Values of surface energy and mean nearest-neighbour distance for films with (100) faces that contain arsenic

With SevenNet-l3i5 in SevenNet, the surface energy and mean nearest-neighbour distance were calculated for 8 films with (100) faces that contain arsenic, and the table collects the results.

```
crystal         crystal structure   film  surface energy (J/m²)  mean nearest-neighbour distance (Å)
LiFeAs(100)                P4/nmm  3.8 Å                   1.01                               2.4388
FeAs2(100)                   Pnnm  5.2 Å                   0.75                               2.3644
Al2Ga3As5(100)              I-4m2  6.0 Å                   0.62                               2.4604
SrZnAsF(100)               P4/nmm  6.1 Å                   0.60                               2.4539
SrCoNiAs2(100)              I-4m2  8.1 Å                   0.55                               2.4543
BaCa2As2(100)              Cmc2_1  9.3 Å                   0.51                               2.9208
Al3SbAs2(100)               I-4m2  4.2 Å                   0.50                               2.4873
In5As4P(100)                I-4m2  6.5 Å                   0.47                               2.6451
```

The mean nearest-neighbour distance and the surface energy tend to move in opposite directions across the table. The tendency does not hold for LiFeAs(100) and FeAs2(100): the mean nearest-neighbour distance of LiFeAs(100) is larger (2.4388 Å against 2.3644 Å), but its surface energy, 1.01 J/m², is higher than that of FeAs2(100), 0.75 J/m².